Maximum zone-centre phonon frequency without LO shift, minimum optical phonon frequency and density of states near the Fermi level for crystals that contain nickel

For 10 crystals that contain nickel I ran PBEsol calculations in GPAW. The table gives the resulting maximum zone-centre phonon frequency without LO shift, minimum optical phonon frequency and density of states near the Fermi level.

| crystal | structure | max. phonon at Γ, no LO shift (cm⁻¹) | min. optical phonon at Γ (cm⁻¹) | DOS within 0.2 eV of the Fermi level (states/eV per atom) |
|---|---|---|---|---|
| CoNiSi4 | P4/mmm | 432.0 | 183 | 0.19 |
| Al3NiPt | P3m1 | 383.5 | 150 | 0.21 |
| AlNiCu | I4mm | 317.9 | 209 | 0.45 |
| Al4CoNi2Ir | Pmmm | 437.3 | 126 | 0.45 |
| BeFeNiSi | F-43m | 445.1 | 279 | 0.49 |
| LaNi2Ge2 | I4/mmm | 244.7 | 23 | 0.78 |
| In2Ni3Au | P6/mmm | 250.1 | 27 | 0.80 |
| NiSe | wurtzite | 288.6 | 59 | 0.99 |
| Ti5Ni3 | P4/mmm | 305.4 | 82 | 1.10 |
| NiRu2Mo | P-6m2 | 249.4 | 108 | 1.32 |

Crystals with a higher density of states near the Fermi level mostly have a lower maximum zone-centre phonon frequency without LO shift. BeFeNiSi and Al3NiPt go against this. BeFeNiSi has the higher density of states near the Fermi level (0.49 states/eV per atom against 0.21 states/eV per atom), yet its maximum zone-centre phonon frequency without LO shift is higher: 445.1 cm⁻¹ against 383.5 cm⁻¹. I split the table: 3 crystals contain aluminium, with a mean density of states near the Fermi level of 0.37 states/eV per atom. The rest have a mean of 0.81 states/eV per atom.